The 6 bismuth-doped crystals that contain oxygen considered here were each calculated with LDA, using SIESTA 5.4.2, and their maximum atomic spin moment and gap between filled and empty levels are collected in the table. Prior to these calculations, all structures were relaxed with PBEsol.

```
crystal    crystal structure                                                             defect  max. spin moment of an atom (μB)  gap between filled and empty levels (eV)
Si2SnO6                   C2                                         Bi-doped, cell of 36 atoms                              0.18                                       0.4
SnSiO4                   I-4                                         Bi-doped, cell of 30 atoms                              0.19                                       0.2
ZrO2                    Ccce  Bi-doped, +2% biaxial strain in the (110) plane, cell of 24 atoms                              0.16                                       0.1
ZnWO4                   P2/c                                         Bi-doped, cell of 24 atoms                              0.21                                       0.0
CdSi2SnO7                 C2                                         Bi-doped, cell of 33 atoms                              0.24                                       0.0
ZnSnO3                   R32                                         Bi-doped, cell of 40 atoms                              0.15                                       0.0
```

No clear relation between gap between filled and empty levels and maximum atomic spin moment is apparent in this table. The 3 crystals that contain silicon have a mean gap between filled and empty levels of 0.2 eV, compared with 0.0 eV for the remaining ones.